For 12 films with (010) faces we calculated the ionisation energy and band gap with PBE0@PBE, using GPAW 26.7.0. The results are collected in the table below. The crystal structures used in these calculations had previously been relaxed with r2SCAN.

\begin{tabular}{lrrrr}
\hline
crystal & crystal structure & film & ionisation energy (eV) & band gap (eV) \\
\hline
Sr3P4(010) & Fdd2 & 12.9 Å & 3.96 & 2.231 \\
HgP4(010) & P2\_1/c & 13.0 Å & 5.54 & 1.735 \\
Al2GaInSbAs3(010) & Cm & 8.3 Å & 5.74 & 2.314 \\
Y2O3(010) & Pccn & 12.1 Å & 5.75 & 4.510 \\
TlAgSe(010) & Pnma & 6.9 Å & 5.76 & 2.350 \\
AlIn2AsP2(010) & Cm & 8.2 Å & 6.04 & 2.704 \\
Al3As2P(010) & Imm2 & 6.0 Å & 6.36 & 1.838 \\
Cd4PbS5(010) & C2/m & 3.9 Å & 6.58 & 3.468 \\
CaC2(010) & C2/c & 8.2 Å & 6.62 & 4.270 \\
Al2Se3(010) & Cc & 6.7 Å & 6.80 & 3.686 \\
In2O3(010) & Pbcn & 5.5 Å & 7.95 & 2.711 \\
NaNO2(010) & Imm2 & 5.4 Å & 8.06 & 5.280 \\
\hline
\end{tabular}

Broadly speaking, the band gap follows the ionisation energy: where one is higher, the other is usually larger. The comparison of In2O3(010) with Y2O3(010) runs counter to this trend. Although In2O3(010) has the higher ionisation energy of the two (7.95 eV against 5.75 eV), its band gap is smaller (2.711 eV against 4.510 eV). With ionisation energies of 5.74 eV and 5.75 eV, Al2GaInSbAs3(010) and Y2O3(010) are nearly matched, but the band gap of Al2GaInSbAs3(010) is 2.314 eV and that of Y2O3(010) is 4.510 eV.